# Films with (10-10) faces: ionisation energy and electron affinity

The table below covers 6 films with (10-10) faces. For each one it gives the ionisation energy and electron affinity as I computed them with PBE+rVV10L in VASP. The crystal structures come from a prior PBEsol relaxation.

\begin{tabular}{lrrrr}
\hline
crystal & crystal structure & film & ionisation energy (eV) & electron affinity (eV) \\
\hline
SiC(10-10) & NiAs type & 4.9 Å & 5.8 & 5.77 \\
ZnO(10-10) & wurtzite & 8.4 Å & 5.8 & 4.81 \\
ScGa2InO6(10-10) & P-3m1 & 8.6 Å & 6.4 & 4.50 \\
InP(10-10) & wurtzite & 14.4 Å & 5.1 & 4.18 \\
ZnS(10-10) & P6\_3mc & 10.9 Å & 5.1 & 4.10 \\
Mg2ZnO3(10-10) & P-3m1 & 10.4 Å & 4.0 & 3.99 \\
\hline
\end{tabular}

ScGa2InO6(10-10) has the highest ionisation energy in the table at 6.4 eV, and Mg2ZnO3(10-10) has the lowest ionisation energy at 4.0 eV. In general, the ionisation energy and the electron affinity go up together here. Where the ionisation energy is higher, the electron affinity tends to be larger too. I'd point to ScGa2InO6(10-10) and SiC(10-10) as one exception. The ionisation energy is 6.4 eV for ScGa2InO6(10-10) and 5.8 eV for SiC(10-10), while the electron affinity is 4.50 eV for ScGa2InO6(10-10) and 5.77 eV for SiC(10-10), so the electron affinity of ScGa2InO6(10-10) is smaller despite its higher ionisation energy. The 3 crystals that contain zinc have a mean ionisation energy of 5.0 eV, the others one of 5.8 eV.